Values of formation energy and elastic constant C33 were calculated for 14 crystals that contain cobalt using MACE-MPA-0 in MACE 0.3.16 and are tabulated here.

```
crystal              formation energy (eV/atom)  C33 (GPa)
NbAl5Co4 (P4/mmm)                        -0.554        274
Zr2CoAuSn2 (R3m)                         -0.551        199
VCoNiSi3 (R3m)                           -0.383        234
CoNi2Pt3Si3 (P3m1)                       -0.377        162
VCoRuSi6 (I4mm)                          -0.274        254
Al2FeCo4W (R-3m)                         -0.264        423
TiTa2Co9 (R3m)                           -0.233        354
Mn3Ga2Co6Sn (P-3m1)                      -0.204        344
Zr4CoCu (I422)                           -0.175        152
InCoAgPd3 (P3m1)                         -0.113        206
Mn2Co3Pd3 (P-4m2)                        -0.039        223
CoAgAs4 (R-3m)                            0.095        120
Co4Ni4CN (P4/mmm)                         0.148        362
CoNiRu (P3m1)                             0.164        395
```

Al2FeCo4W shows the highest elastic constant C33 in the table (423 GPa). The lowest elastic constant C33 belongs to CoAgAs4 (120 GPa). The formation energy and the elastic constant C33 show no clear relation in this table.